## Calculated surface energy, density of states at the Fermi level and work function for films that contain tantalum

We consider 9 films that contain tantalum. Their surface energy, density of states at the Fermi level and work function were computed in VASP 6.6.1 at the PBEsol level and are listed below.

| crystal | crystal structure | film | surface energy (J/m²) | DOS at the Fermi level (states/eV per atom) | work function (eV) |
|---|---|---|---|---|---|
| ZrTa(010) | Cmmm | 14.3 Å | 1.76 | 1.531 | 4.1 |
| Ta5Nb(100) | P2/m | 8.5 Å | 2.92 | 1.370 | 3.9 |
| ScTaRu2(110) | Heusler | 11.1 Å | 2.60 | 0.750 | 4.3 |
| Ta2NbGe6(001) | C222 | 20.2 Å | 2.04 | 0.597 | 4.4 |
| TiTaSi2(010) | Pmc2_1 | 10.0 Å | 2.74 | 0.517 | 4.2 |
| TaNbC2(11-20) | P-6m2 | 7.4 Å | 2.52 | 0.507 | 4.1 |
| TaSi2(001) | I4/mmm | 12.3 Å | 2.16 | 0.343 | 4.2 |
| TaNbSe8(110) | P422 | 16.7 Å | 0.18 | 0.307 | 4.0 |
| TaNbN2(11-20) | P-6m2 | 10.3 Å | 2.88 | 0.258 | 4.0 |

In this table, the density of states at the Fermi level and the work function show no clear relation. Of all entries, ZrTa(010) has the highest density of states at the Fermi level (1.531 states/eV per atom). At the other end stands TaNbN2(11-20), with 0.258 states/eV per atom.